Listed below are the density and volume per atom of 10 crystals of space group Pm-3m, as calculated with PBE in VASP. No calculation is required for the mean atomic mass, which is determined by the formula.

| crystal | density (g/cm³) | volume per atom (Å³) | mean atomic mass (u) |
|---|---|---|---|
| Pt3WTe | 12.85 | 23.17 | 179.34 |
| Hf4Te | 9.88 | 28.29 | 168.31 |
| Sn4H | 6.87 | 23.02 | 95.17 |
| La3B2 | 5.32 | 27.37 | 87.67 |
| MgCd3Se4 | 5.89 | 23.88 | 84.68 |
| ZnSe7 | 5.87 | 21.86 | 77.27 |
| ScRh3Si | 7.44 | 17.04 | 76.35 |
| LuAuC6 | 8.72 | 10.57 | 55.50 |
| Ge3P4 | 4.41 | 18.37 | 48.83 |
| YAl3N4 | 4.45 | 10.53 | 28.23 |

In most cases, the mean atomic mass is higher where the volume per atom is larger. The tendency does not hold for La3B2 and Pt3WTe. With a volume per atom of 27.37 Å³, La3B2 exceeds Pt3WTe (23.17 Å³), but its mean atomic mass, 87.67 u, is lower than that of Pt3WTe, 179.34 u.